### Calculated maximum shift of a host atom and defect formation energy of point defects in crystals that contain strontium

We calculated the maximum shift of a host atom and defect formation energy of 17 point defects in crystals that contain strontium. The method was PBEsol, and the program was VASP.

<table>
<tr><th>crystal</th><th>crystal structure</th><th>defect</th><th>max. shift of a host atom (Å)</th><th>defect formation energy (eV)</th></tr>
<tr><td>Sr3P2O8</td><td>R-3m</td><td>P vacancy, cell of 51 atoms</td><td>1.740</td><td>12.987</td></tr>
<tr><td>Sr2ZrTiO6</td><td>I4/m</td><td>Sr vacancy, cell of 29 atoms</td><td>0.296</td><td>8.915</td></tr>
<tr><td>Sr2SnS4</td><td>Ama2</td><td>Sr vacancy (8-fold site), cell of 27 atoms</td><td>0.467</td><td>7.266</td></tr>
<tr><td>Ba5SrO6</td><td>C2/m</td><td>O vacancy (next to 4 Ba and 2 Sr), cell of 23 atoms</td><td>0.140</td><td>5.762</td></tr>
<tr><td>SrAg2Ge2</td><td>I4/mmm</td><td>Ag-on-Sr antisite, cell of 25 atoms</td><td>0.100</td><td>3.590</td></tr>
<tr><td>SrCuSb</td><td>P6_3/mmc</td><td>Sr vacancy, cell of 23 atoms</td><td>0.062</td><td>3.465</td></tr>
<tr><td>SrGa2</td><td>P6/mmm</td><td>Sr vacancy, cell of 23 atoms</td><td>0.011</td><td>3.323</td></tr>
<tr><td>Sr2HfTiO6</td><td>I4/m</td><td>Ti-on-Sr antisite, cell of 30 atoms</td><td>0.728</td><td>3.316</td></tr>
<tr><td>SrAl2Si2</td><td>P-3m1</td><td>Al-on-Si antisite, cell of 30 atoms</td><td>0.057</td><td>1.298</td></tr>
<tr><td>SrHfCu10</td><td>P6/mmm</td><td>Cu vacancy (site 2 of 3), cell of 35 atoms</td><td>0.225</td><td>1.119</td></tr>
<tr><td>SrAu5</td><td>P6/mmm</td><td>Au vacancy (8-fold site), cell of 35 atoms</td><td>0.086</td><td>0.920</td></tr>
<tr><td>SrMg2N2</td><td>P4mm</td><td>N interstitial, cell of 31 atoms</td><td>0.750</td><td>0.565</td></tr>
<tr><td>SrSi2</td><td>P4_132</td><td>Si vacancy, cell of 23 atoms</td><td>0.382</td><td>0.529</td></tr>
<tr><td>Sr4LiMg</td><td>I422</td><td>Li vacancy, cell of 23 atoms</td><td>0.205</td><td>0.408</td></tr>
<tr><td>SrPd2Ge2</td><td>I4/mmm</td><td>H interstitial, cell of 26 atoms</td><td>0.101</td><td>0.272</td></tr>
<tr><td>BaSrPt2As2</td><td>P-3m1</td><td>Ba-on-Sr antisite, cell of 24 atoms</td><td>0.090</td><td>0.257</td></tr>
<tr><td>SrAl4</td><td>I4/mmm</td><td>N interstitial, cell of 26 atoms</td><td>0.324</td><td>-1.121</td></tr>
</table>

We see no clear link between the maximum shift of a host atom and the defect formation energy in these data. Of all crystals here, the P vacancy in Sr3P2O8 has the largest maximum shift of a host atom. Its value is 1.740 Å. The smallest maximum shift of a host atom belongs to the Sr vacancy in SrGa2, with 0.011 Å. Of the crystals here, 4 contain oxygen. For them the mean maximum shift of a host atom is 0.726 Å, against 0.220 Å for the others.

These are neutral defects. The energies are given for atoms exchanged with the pure elements.